Below are the substitution energy, distance to the site's neighbours and change in volume per atom of 13 chlorine-doped crystals. All values were calculated at the PBEsol level with VASP 6.6.1.

```json
[
  {"crystal": "Pb4Se3S", "crystal structure": "P4/mmm", "defect": "Cl-doped, cell of 32 atoms", "substitution energy (eV)": -0.373, "mean distance to neighbours (Å)": 3.125, "change in volume (%)": 0.27},
  {"crystal": "NiTeSe", "crystal structure": "P3m1", "defect": "Cl-doped, cell of 27 atoms", "substitution energy (eV)": -0.111, "mean distance to neighbours (Å)": 2.400, "change in volume (%)": -0.73},
  {"crystal": "Ti5S8", "crystal structure": "C2/m", "defect": "Cl-doped, cell of 26 atoms", "substitution energy (eV)": 0.105, "mean distance to neighbours (Å)": 2.557, "change in volume (%)": 0.58},
  {"crystal": "Cd2TeSe", "crystal structure": "P3m1", "defect": "Cl-doped, cell of 36 atoms", "substitution energy (eV)": 0.333, "mean distance to neighbours (Å)": 2.847, "change in volume (%)": 1.22},
  {"crystal": "CrCuS2", "crystal structure": "R3m", "defect": "Cl-doped, cell of 28 atoms", "substitution energy (eV)": 0.524, "mean distance to neighbours (Å)": 2.401, "change in volume (%)": -0.25},
  {"crystal": "KB6", "crystal structure": "Pm-3m", "defect": "Cl-doped, cell of 28 atoms", "substitution energy (eV)": 0.847, "mean distance to neighbours (Å)": 2.243, "change in volume (%)": 4.63},
  {"crystal": "BeSe", "crystal structure": "zinc blende", "defect": "Cl-doped, cell of 54 atoms", "substitution energy (eV)": 1.596, "mean distance to neighbours (Å)": 2.336, "change in volume (%)": -0.29},
  {"crystal": "TaNbV2O10", "crystal structure": "P4", "defect": "Cl-doped, cell of 28 atoms", "substitution energy (eV)": 2.119, "mean distance to neighbours (Å)": 2.377, "change in volume (%)": 6.95},
  {"crystal": "FeF3", "crystal structure": "R-3c", "defect": "Cl-doped, cell of 32 atoms", "substitution energy (eV)": 2.336, "mean distance to neighbours (Å)": 2.276, "change in volume (%)": 3.27},
  {"crystal": "YAgO2", "crystal structure": "P6_3/mmc", "defect": "Cl-doped, cell of 32 atoms", "substitution energy (eV)": 2.975, "mean distance to neighbours (Å)": 2.711, "change in volume (%)": 1.82},
  {"crystal": "SnO2", "crystal structure": "P4_2/mnm", "defect": "Cl-doped, cell of 24 atoms", "substitution energy (eV)": 3.264, "mean distance to neighbours (Å)": 2.472, "change in volume (%)": 6.43},
  {"crystal": "MgZnO2", "crystal structure": "P-6m2", "defect": "Cl-doped, cell of 32 atoms", "substitution energy (eV)": 4.279, "mean distance to neighbours (Å)": 2.341, "change in volume (%)": 5.48},
  {"crystal": "AlGaO3", "crystal structure": "R3", "defect": "Cl-doped, cell of 40 atoms", "substitution energy (eV)": 5.521, "mean distance to neighbours (Å)": 2.415, "change in volume (%)": 5.04}
]
```

There is a general tendency for the change in volume per atom to be larger in crystals whose substitution energy is higher, with some departures. This does not hold for Cl-doped BeSe and Cl-doped Ti5S8. Although the substitution energy of Cl-doped BeSe is higher (1.596 eV compared with 0.105 eV), its change in volume per atom is smaller (−0.29 % compared with 0.58 %). For the 5 crystals that contain oxygen, the change in volume per atom averages 5.14 %. The remaining crystals average 1.09 %. Of the crystals listed, Cl-doped TaNbV2O10 has the largest change in volume per atom, at 6.95 %, while Cl-doped NiTeSe has the smallest, at −0.73 %.

For the defects, which are neutral, the energies are referenced to the pure elements as the source and sink of atoms.